# Table of surface energy and density of states near the Fermi level for films that contain titanium

The table lists surface energy and density of states near the Fermi level for 10 films that contain titanium, calculated with r2SCAN in VASP.

```
crystal          crystal structure    film  surface energy (J/m²)  DOS within 0.2 eV of the Fermi level (states/eV per atom)
TiTaSi4(100)                  Amm2   7.1 Å                   1.87                                                        0.4
Ti2Pd(101)                  I4/mmm  11.8 Å                   2.20                                                        0.9
TiMo(010)                     Cmmm   9.3 Å                   2.32                                                        1.1
Ti2MoGe2(100)               P4/mbm  13.2 Å                   2.33                                                        0.7
HfTiN2(10-10)                P-3m1   8.9 Å                   2.61                                                        0.3
TiRu(110)                CsCl type   4.3 Å                   2.62                                                        0.7
TiCu(001)                   P4/nmm  11.7 Å                   2.71                                                        1.0
TiTaC(11-20)                  P3m1   4.6 Å                   3.13                                                        0.8
TiMoC2(10-10)                 R-3m   5.3 Å                   3.24                                                        0.5
Hf2TiCN2(11-20)               P3m1   9.5 Å                   3.25                                                        0.4
```

Values of surface energy run from 1.87 J/m² (TiTaSi4(100)) up to 3.25 J/m² (Hf2TiCN2(11-20)). Sorting by the density of states near the Fermi level gives no clear trend in the surface energy. Averaged over the 3 crystals that contain carbon, the surface energy is 3.21 J/m². For the rest it is 2.38 J/m².